## Crystals of space group Pmm2: minimum direct gap, minimum optical phonon frequency and maximum zone-centre phonon frequency without LO shift

Listed in this table are 8 crystals of space group Pmm2, together with their minimum direct gap, minimum optical phonon frequency and maximum zone-centre phonon frequency without LO shift. All values were calculated with r2SCAN using GPAW.

```
crystal     minimum direct gap (eV)  min. optical phonon at Γ (cm⁻¹)  max. phonon at Γ, no LO shift (cm⁻¹)
Si3Ge4Sn                        0.5                               67                                   408
AlInAsP                         1.6                               85                                   400
AlGaSbP                         0.8                               84                                   398
AlInSbAs                        0.6                               63                                   330
MgZn2HgSe4                      1.3                               28                                   309
SrPbPBr                         1.4                              -31                                   285
ZnHgTeS                         0.2                               31                                   239
ZnCdTeSe                        1.0                               49                                   180
```

Comparison of the minimum direct gap with the maximum zone-centre phonon frequency without LO shift reveals no consistent tendency in either direction. Of the crystals listed, 3 contain phosphorus. Their mean minimum direct gap is 1.3 eV, compared with 0.7 eV for the others. By convention, an imaginary phonon frequency is reported in the table as a negative value. A structure that shows one is not stable in this form.